**Calculated maximum gap near the Fermi level and change in volume per atom of point defects in crystals that contain carbon**

Each row holds one of 6 point defects in crystals that contain carbon. The columns give the maximum gap near the Fermi level and change in volume per atom, calculated with PBEsol in VASP 6.6.1.

```
crystal  crystal structure                                         defect  max. gap near the Fermi level (eV)  change in volume (%)
NaC               I4_1/acd                                       6.25% Sr                                 3.0                 1.675
Ag2CO3              P2_1/m                     Zn-doped, cell of 36 atoms                                 0.3                -0.476
MgAl2C2              P-3m1                     Sn-doped, cell of 30 atoms                                 1.6                 3.198
GeC                 P6_3mc  25% N, −2% biaxial strain in the (0001) plane                                 0.8                 0.652
ZrSiC2              P6_3mc                                          25% N                                 0.4                -0.961
Si6SnC7                R3m                                        4.76% P                                 0.5                 2.689
```

In most cases, the crystal with the larger change in volume per atom also has the larger maximum gap near the Fermi level. Some pairs break this pattern. Zn-doped Ag2CO3 and ZrSiC2 with 25% N form an exception. The change in volume per atom of Zn-doped Ag2CO3 is -0.476 %, against -0.961 % for ZrSiC2 with 25% N. The maximum gap near the Fermi level of Zn-doped Ag2CO3 is 0.3 eV, which is smaller than the 0.4 eV of ZrSiC2 with 25% N. The largest value of the maximum gap near the Fermi level is 3.0 eV, for NaC with 6.25% Sr. The smallest is 0.3 eV, for Zn-doped Ag2CO3.